**Calculated densities of states near the Fermi level for crystals that contain platinum**

Values of densities of states near the Fermi level for 10 crystals that contain platinum follow. They were calculated with SCAN in VASP 6.6.1. The structures used here were relaxed with PBEsol in advance. The mean atomic mass is not calculated but follows from the formula.

| crystal | mean atomic mass (u) | DOS within 0.2 eV of the Fermi level (states/eV per atom) |
|---|---|---|
| Ni3PtSi4 (Pm) | 60.4 | 0.270 |
| FeCo6Pt (P4/mmm) | 75.6 | 0.735 |
| NiPtS2 (Pmmm) | 79.5 | 0.115 |
| Ti2CoPt (P4/mmm) | 87.4 | 1.189 |
| CoPtMo6 (Pm-3) | 103.7 | 0.834 |
| VCo2Pt2Ge (P-6m2) | 105.3 | 0.565 |
| CoPt3Si2Ge2 (Pm) | 105.7 | 0.271 |
| Pt3RuSi2Ge2 (Pm) | 111.0 | 0.189 |
| PdPt3 (P4/mmm) | 172.9 | 1.601 |
| PtPb4 (P4/nbm) | 204.8 | 0.454 |

Across the table, mean atomic mass and density of states near the Fermi level vary without a clear relation. For the 3 crystals that contain silicon, the density of states near the Fermi level averages 0.243 states/eV per atom. The remaining crystals average 0.785 states/eV per atom. The density of states near the Fermi level is highest for PdPt3 (1.601 states/eV per atom) and lowest for NiPtS2 (0.115 states/eV per atom). Calculations of this kind cannot tell whether each crystal can be made, and some of them exist only on paper.